# Crystals of two elements and their calculated formation energy, mean nearest-neighbour distance and density

The table below lists the formation energy, mean nearest-neighbour distance and density of 17 crystals of two elements, as calculated with MACE-MPA-0 in MACE. The column of mean atomic masses is derived from the formulas and not from the calculations.

\begin{tabular}{lrrrrr}
\hline
crystal & structure & mean atomic mass (u) & formation energy (eV/atom) & mean nearest-neighbour distance (Å) & density (g/cm³) \\
\hline
NiAu & WC type & 127.83 & 0.208 & 2.7150 & 14.346 \\
Ta2Nb & CdI2 type & 151.60 & 0.270 & 2.9033 & 13.366 \\
GaAu & Pnma & 133.35 & -0.236 & 2.6703 & 11.883 \\
MnHg & CsCl type & 127.76 & 0.288 & 2.8746 & 11.602 \\
Pd2Ge & P-62m & 95.16 & -0.543 & 2.5492 & 10.211 \\
Co2Ru & C2/m & 72.98 & 0.169 & 2.5267 & 10.021 \\
MnMo & CsCl type & 75.44 & 0.105 & 2.5809 & 9.466 \\
TaSi2 & Cmcm & 79.04 & -0.354 & 2.4992 & 9.030 \\
Nb15In & Pm-3m & 94.28 & -0.004 & 2.8510 & 8.506 \\
AuSn4 & I4\_1/a & 134.36 & -0.057 & 2.9269 & 8.372 \\
Al3Ir & P-6m2 & 68.29 & -0.328 & 2.6126 & 7.539 \\
Gd2O3 & P-4m2 & 72.50 & -3.422 & 2.3185 & 7.205 \\
NbAs2 & Pa-3 & 80.92 & -0.019 & 2.5727 & 6.164 \\
AlCu & CsCl type & 45.26 & -0.153 & 2.5803 & 5.683 \\
Nb2Te5 & Cmmm & 117.69 & -0.102 & 2.7136 & 5.485 \\
Ti2O & CdI2 type & 37.24 & -1.890 & 2.1489 & 5.089 \\
VSi2 & P6\_222 & 35.70 & -0.486 & 2.4745 & 4.697 \\
\hline
\end{tabular}

- The mean nearest-neighbour distance is largest for AuSn4, which reaches 2.9269 Å, and smallest for Ti2O, which has 2.1489 Å.
- On the whole, crystals with a larger mean nearest-neighbour distance also have a higher mean atomic mass.
- The tendency does not hold in every case. Compare Al3Ir and Pd2Ge: the former has the larger mean nearest-neighbour distance (2.6126 Å against 2.5492 Å), but its mean atomic mass is lower (68.29 u against 95.16 u).
- A further exception should be recorded. Of AlCu and TaSi2, it is AlCu that has the larger mean nearest-neighbour distance (2.5803 Å, compared with 2.4992 Å for TaSi2). Nevertheless, its mean atomic mass is lower, with 45.26 u for AlCu and 79.04 u for TaSi2.
- The mean nearest-neighbour distance hardly distinguishes Pd2Ge (2.5492 Å) from AlCu (2.5803 Å). The mean atomic mass, however, does: 95.16 u for Pd2Ge, 45.26 u for AlCu.